## Computed transverse speed of sound, Young's modulus and mean nearest-neighbour distance of crystals that contain germanium

The table below lists the transverse speed of sound, Young's modulus and mean nearest-neighbour distance of 7 crystals that contain germanium, all calculated with SevenNet-0+D3(BJ) in SevenNet 0.13.0.

| crystal | structure | transverse speed of sound (km/s) | Young's modulus (GPa) | mean nearest-neighbour distance (Å) |
|---|---|---|---|---|
| HfSiGe2O8 | C2/m | 4.2 | 308 | 1.857 |
| ZrGeO4 | Cmmm | 4.2 | 254 | 1.944 |
| In4SiGe3O14 | R-3m | 3.5 | 218 | 1.929 |
| HfGeO4 | Pc | 3.2 | 217 | 1.876 |
| Li2HgGeO4 | C222_1 | 2.0 | 59 | 1.880 |
| In2Cd3GeO8 | Cm | 1.9 | 67 | 2.053 |
| K2GePbO4 | C2 | 1.7 | 38 | 2.083 |

Crystals with a higher transverse speed of sound tend to have a higher Young's modulus as well, although the trend is not without exceptions. The trend does not hold for Li2HgGeO4 and In2Cd3GeO8. Although the transverse speed of sound of Li2HgGeO4 is higher (2.0 km/s compared with 1.9 km/s), its Young's modulus of 59 GPa is lower than the 67 GPa of In2Cd3GeO8.